### Density and lattice parameter c across crystals of space group R3m that contain arsenic

For each of 9 crystals of space group R3m that contain arsenic, we calculated the density and lattice parameter c with SCAN, using GPAW 26.7.0.

\begin{tabular}{lrr}
\hline
crystal & density (g/cm³) & c (Å) \\
\hline
KAsCO & 2.19 & 15.358 \\
GaAlAs2 & 4.48 & 19.644 \\
Ga2AsP & 4.71 & 19.310 \\
AlGaSbAs & 4.75 & 20.479 \\
In2AsP & 5.21 & 20.724 \\
Ga2SbAs & 5.45 & 20.440 \\
GaInAs2 & 5.45 & 20.414 \\
GaInSbAs & 5.59 & 21.114 \\
Ga2BiAs & 6.51 & 20.879 \\
\hline
\end{tabular}

There is a general trend for the lattice parameter c and the density to rise together, although it does not hold for every crystal. Compare AlGaSbAs and GaInAs2. The lattice parameter c of AlGaSbAs (20.479 Å) is larger than that of GaInAs2 (20.414 Å), but the density of AlGaSbAs (4.75 g/cm³) is lower than that of GaInAs2 (5.45 g/cm³). The highest density in the table, 6.51 g/cm³, is found for Ga2BiAs. At the other end, KAsCO has the lowest density, 2.19 g/cm³.